Listed below are 10 crystals that contain gallium with their mean nearest-neighbour distance, formation energy and minimum direct gap, as calculated with PBEsol in VASP 6.6.1.

```json
[
  {"crystal": "Al2Ga3Sb3As2", "structure": "Cm", "mean nearest-neighbour distance (Å)": 2.5209, "formation energy (eV/atom)": -0.197, "minimum direct gap (eV)": 0.324},
  {"crystal": "Ga2TeSe2", "structure": "P1", "mean nearest-neighbour distance (Å)": 2.4354, "formation energy (eV/atom)": -0.454, "minimum direct gap (eV)": 1.066},
  {"crystal": "Al2Ga6As7P", "structure": "P3m1", "mean nearest-neighbour distance (Å)": 2.4337, "formation energy (eV/atom)": -0.341, "minimum direct gap (eV)": 0.623},
  {"crystal": "Ga7BP8", "structure": "Pm", "mean nearest-neighbour distance (Å)": 2.2285, "formation energy (eV/atom)": -0.348, "minimum direct gap (eV)": 0.921},
  {"crystal": "LaYGa2O6", "structure": "P3m1", "mean nearest-neighbour distance (Å)": 2.1633, "formation energy (eV/atom)": -2.440, "minimum direct gap (eV)": 1.440},
  {"crystal": "YGaInN3", "structure": "Cm", "mean nearest-neighbour distance (Å)": 2.0477, "formation energy (eV/atom)": -0.709, "minimum direct gap (eV)": 1.797},
  {"crystal": "Ga3InO6", "structure": "R3", "mean nearest-neighbour distance (Å)": 1.9559, "formation energy (eV/atom)": -1.862, "minimum direct gap (eV)": 2.247},
  {"crystal": "BaAlGaO3F2", "structure": "P-62c", "mean nearest-neighbour distance (Å)": 1.9411, "formation energy (eV/atom)": -2.956, "minimum direct gap (eV)": 4.048},
  {"crystal": "ZnGa6SiN8", "structure": "Pm", "mean nearest-neighbour distance (Å)": 1.8837, "formation energy (eV/atom)": -0.658, "minimum direct gap (eV)": 1.638},
  {"crystal": "GaB3SbN3", "structure": "R3m", "mean nearest-neighbour distance (Å)": 1.5979, "formation energy (eV/atom)": -0.423, "minimum direct gap (eV)": 2.930}
]
```

- No crystal in the table exceeded Al2Ga3Sb3As2 in formation energy, which came to -0.197 eV/atom, and none fell below BaAlGaO3F2, at -2.956 eV/atom.
- The table showed a tendency for crystals of higher formation energy to have a smaller minimum direct gap.
- Not every crystal followed this tendency. GaB3SbN3, with a formation energy of -0.423 eV/atom, had a higher formation energy than LaYGa2O6 (-2.440 eV/atom), yet its minimum direct gap of 2.930 eV was larger than the 1.440 eV of LaYGa2O6.